# Films that contain germanium: electron affinity, ionisation energy and minimum direct gap

For each of 9 films that contain germanium, the table gives the electron affinity, ionisation energy and minimum direct gap as calculated with optB86b-vdW in VASP 6.6.1. The geometries used were relaxed with r2SCAN in advance.

```
crystal            crystal structure             film  electron affinity (eV)  ionisation energy (eV)  minimum direct gap (eV)
Si2GeSnC2(010)                    Cm            6.9 Å                    4.65                   4.884                      0.5
CaGaGeH(11-20)                  P3m1            6.2 Å                    3.89                   4.220                      0.5
Si3GeSn2(100)                   Imm2  8.2 Å, H-capped                    3.90                   4.538                      0.6
Ge3Sn(11-20)                     R3m  8.3 Å, H-capped                    3.83                   4.541                      0.9
Ge2SiN4(010)                  P2_1/m            7.6 Å                    5.03                   6.022                      1.0
GeSn2Te2Se(11-20)               P3m1            4.3 Å                    3.97                   4.844                      1.1
SiGeSn(11-20)                   P3m1  4.2 Å, H-capped                    3.19                   5.039                      2.0
Si3Ge(100)                    Pmn2_1  7.8 Å, H-capped                    3.24                   4.960                      2.1
Ge2N2O(110)                   Cmc2_1           19.7 Å                    4.50                   6.701                      2.3
```

The ionisation energy is almost equal for Si2GeSnC2(010) and Si3Ge(100), at 4.884 eV and 4.960 eV, yet their minimum direct gap differs clearly, 0.5 eV against 2.1 eV. As a tendency, a higher ionisation energy goes with a larger minimum direct gap. Compare Si2GeSnC2(010) with Ge3Sn(11-20): the ionisation energy is 4.884 eV against 4.541 eV, so higher for Si2GeSnC2(010), while the minimum direct gap of Si2GeSnC2(010) is smaller, 0.5 eV against 0.9 eV.